**Results for crystals of space group P-6m2 that contain nitrogen: minimum direct gap, lattice parameter a, minimum optical phonon frequency and maximum zone-centre phonon frequency without LO shift**

This table summarises the minimum direct gap, lattice parameter a, minimum optical phonon frequency and maximum zone-centre phonon frequency without LO shift of 6 crystals of space group P-6m2 that contain nitrogen. Each value comes from a PBEsol calculation run in VASP.

| crystal | minimum direct gap (eV) | a (Å) | min. optical phonon at Γ (cm⁻¹) | max. phonon at Γ, no LO shift (cm⁻¹) |
|---|---|---|---|---|
| GaAlN2 | 1.869 | 3.31 | -287.9 | 672 |
| InAlN2 | 1.305 | 3.56 | -325.9 | 665 |
| Sc3AlN4 | 1.593 | 3.63 | 189.8 | 740 |
| Sc3GaN4 | 1.348 | 3.63 | 142.0 | 654 |
| Sc5GaN6 | 1.510 | 3.66 | 126.2 | 683 |
| Sc3InN4 | 1.278 | 3.71 | 128.2 | 595 |

There is a broad tendency for a higher maximum zone-centre phonon frequency without LO shift to go with a larger minimum direct gap. InAlN2 and Sc3GaN4 go against this tendency. InAlN2 has the higher maximum zone-centre phonon frequency without LO shift (665 cm⁻¹ against 654 cm⁻¹), yet its minimum direct gap is smaller (1.305 eV against 1.348 eV). Phonon frequencies are tabulated with imaginary frequencies shown as negative values. A structure with at least one of these is not stable in this form.